### Calculated distance to the site's neighbours and change in volume per atom for point defects in crystals that contain oxygen

Below are calculated values of the distance to the site's neighbours and change in volume per atom for 21 point defects in crystals that contain oxygen. The method throughout was SevenNet-l3i5, run in SevenNet 0.13.0.

\begin{tabular}{lrrrr}
\hline
crystal & crystal structure & defect & mean distance to neighbours (Å) & change in volume (\%) \\
\hline
CaFe2Si4O12 & C2 & N-doped, cell of 38 atoms & 1.73 & 0.2 \\
Hf2SiSnO8 & I-4m2 & Ge-doped, cell of 48 atoms & 1.75 & -1.7 \\
CaWO4 & I4\_1/a & V-doped, cell of 24 atoms & 1.77 & -3.4 \\
CsAlO2 & Fd-3m & F-doped, cell of 32 atoms & 1.93 & 0.8 \\
WO3 & Cmcm & Mo-doped, cell of 32 atoms & 1.94 & 0.2 \\
Zn3BeO4 & Cm & 16.7\% Cu & 1.98 & -1.0 \\
AlInO3 & P6\_3/mmc & F-doped, cell of 30 atoms & 2.04 & 1.2 \\
Al4CO4 & Cmc2\_1 & F-doped, cell of 36 atoms & 2.04 & 0.8 \\
ZrTiO4 & I-4m2 & Pd-doped, cell of 30 atoms & 2.05 & 0.9 \\
AlAgSb4O12 & P2/m & 25\% Sn & 2.09 & -1.5 \\
Al3GaO6 & R3 & F-doped, cell of 40 atoms & 2.12 & 0.6 \\
ZnAl2O4 & spinel & Se-doped, cell of 56 atoms & 2.13 & 1.9 \\
MgZnSiO4 & Imma & Li-doped, cell of 28 atoms & 2.13 & -1.0 \\
SiGeSn2O8 & Cmmm & In-doped, cell of 24 atoms & 2.13 & 0.8 \\
ZrO2 & P2\_1/c & H-doped, cell of 24 atoms & 2.16 & 0.0 \\
LiNbO2 & P6\_3/mmc & Na-doped, cell of 32 atoms & 2.24 & 2.0 \\
BaSrHfTaO6 & F-43m & Sb-doped, cell of 40 atoms & 2.26 & 2.1 \\
MgO & R-3m & 12.5\% F & 2.40 & 15.3 \\
La2BiO2 & I4/mmm & F-doped, cell of 25 atoms & 2.52 & -0.4 \\
SrTiO3 & I4/mcm & Ru-doped, cell of 40 atoms & 2.74 & -1.3 \\
BaAlBO3F2 & P-62c & La-doped, cell of 48 atoms & 2.79 & -2.4 \\
\hline
\end{tabular}

As far as this table goes, knowing the change in volume per atom of a crystal tells one little about its distance to the site's neighbours. Of the crystals listed, MgO with 12.5% F has the largest change in volume per atom, at 15.3 %, whilst V-doped CaWO4 has the smallest, at -3.4 %.